# Results for crystals that contain gallium: formation energy, band gap and volume per atom

This table collects calculated values of formation energy, band gap and volume per atom for 18 crystals that contain gallium. The calculations used PBE as implemented in Quantum ESPRESSO.

| crystal | structure | formation energy (eV/atom) | band gap (eV) | volume per atom (Å³) |
|---|---|---|---|---|
| AlGaCu2O4 | C2/m | −1.6607 | 1.270 | 10.82 |
| Y2Sc3Ga2N7 | Imm2 | −1.2199 | 0.798 | 12.03 |
| YGaO3 | R-3c | −2.6260 | 3.769 | 11.34 |
| AlGaIn2O6 | Pm | −1.9622 | 1.639 | 11.58 |
| Sc2Ga3InN6 | P3m1 | −0.5423 | 0.690 | 10.90 |
| Al5Ga2As6P | Cm | −0.4651 | 1.351 | 23.20 |
| MnGa | P4/mmm | −0.1373 | 0.000 | 13.43 |
| Y2GaBN4 | Cm | −0.8467 | 0.605 | 16.41 |
| LaGa2BiO6 | R32 | −2.0301 | 2.388 | 12.12 |
| Sc2AlGaN4 | Cm | −1.1768 | 1.050 | 10.40 |
| Y2Sc2GaN5 | I4/mmm | −1.3821 | 0.284 | 12.70 |
| GaBAs2 | R3m | 0.0357 | 0.203 | 18.67 |
| GaCu2IN2 | I-4m2 | 0.3735 | 0.000 | 14.10 |
| GaCu3 | P6_3/mmc | −0.0979 | 0.000 | 12.58 |
| GaCdGeH | P3m1 | 0.2496 | 0.000 | 18.49 |
| GaSbO4 | P3_121 | −1.3561 | 2.197 | 16.33 |
| Al2Ga3As3P2 | R3m | −0.4475 | 0.919 | 22.50 |
| Ga2In2Sb3P | R3m | −0.1388 | 0.000 | 30.67 |

For the 5 crystals that contain oxygen, the mean band gap is 2.253 eV. It is 0.454 eV for all other crystals. Crystals with a larger band gap tend to have a lower formation energy. One exception is Al5Ga2As6P. Its band gap of 1.351 eV exceeds the 0.284 eV of Y2Sc2GaN5, but its formation energy (−0.4651 eV/atom) is higher than that of Y2Sc2GaN5 (−1.3821 eV/atom).